### Calculated minimum direct gap, lattice parameter a and density: crystals of space group R3c

Here 8 crystals of space group R3c are listed with minimum direct gap, lattice parameter a and density. These values were calculated in VASP with LAK.

```
crystal  minimum direct gap (eV)  a (Å)  density (g/cm³)
CsSnF3                     4.019  7.067              4.5
CsPbF3                     4.221  6.934              5.9
CsGeF3                     4.622  6.907              4.1
ScBiO3                     3.788  5.808              7.0
AlBiO3                     3.733  5.408              8.3
LiNbO3                     4.050  5.196              4.5
AlInO3                     3.213  5.177              6.1
AlGaO3                     4.974  4.904              5.2
```

At 4.974 eV, AlGaO3 has the largest minimum direct gap in the table. At the other end stands AlInO3, with 3.213 eV. The density and the minimum direct gap tend to move in opposite directions in this table. Compare CsPbF3 with CsSnF3. The density of CsPbF3 is higher: 5.9 g/cm³ against 4.5 g/cm³. The minimum direct gap of CsPbF3 is larger: 4.221 eV against 4.019 eV. One element moves down its group in CsGeF3 4.622 eV, CsSnF3 4.019 eV, CsPbF3 4.221 eV. The minimum direct gap does not change monotonically.